# Memo on maximum zone-centre phonon frequency without LO shift and refractive index of crystals of space group Pmm2

This memo covers 7 crystals of space group Pmm2. For each one the table gives the maximum zone-centre phonon frequency without LO shift and refractive index, calculated with PBEsol in VASP.

| crystal | max. phonon at Γ, no LO shift (cm⁻¹) | long-wavelength refractive index |
|---|---|---|
| Na2TaNbO6 | 879 | 2.31 |
| Al5GaAs6 | 378 | 3.19 |
| Li2TaNbO6 | 874 | 2.17 |
| BaCaTi2O6 | 784 | 2.45 |
| Ba2ZrTiO6 | 707 | 2.32 |
| Zr3HfO8 | 684 | 2.34 |
| K2TaNbO6 | 821 | 2.39 |

In general, a higher refractive index goes with a lower maximum zone-centre phonon frequency without LO shift in this set, with some exceptions. An example against the trend: BaCaTi2O6 has a higher refractive index than Zr3HfO8, 2.45 compared with 2.34, and still a higher maximum zone-centre phonon frequency without LO shift, 784 cm⁻¹ compared with 684 cm⁻¹.